We ran PBE calculations in the unnamed code on 8 crystals of space group Pnma that contain germanium, and what you see in the table are the resulting density and volume per atom. Unlike the other values, the mean atomic mass doesn't come from a calculation. The formula fixes it.

```
crystal,density (g/cm³),volume per atom (Å³),mean atomic mass (u)
PtGe,13.2,16.87,133.9
WGe,13.0,16.40,128.2
Rh2Ge,10.8,14.25,92.8
ZrGe,7.2,19.00,81.9
GeSe,5.1,24.56,75.8
Ge,5.6,21.52,72.6
NiGe,7.9,13.73,65.7
GeS,3.9,22.02,52.3
```

For density, the two ends are PtGe at 13.2 g/cm³ and GeS at 3.9 g/cm³. A crystal with a higher mean atomic mass here usually also has a higher density, though it isn't a strict rule. Against the trend, GeSe has a higher mean atomic mass than NiGe, 75.8 u against 65.7 u, and a density that is lower, 5.1 g/cm³ against 7.9 g/cm³. Why is GeSe less dense than NiGe when its atoms are heavier? Because each atom occupies 24.56 Å³, against 13.73 Å³ for NiGe. Density is mass over volume, so the extra space more than makes up for the extra mass.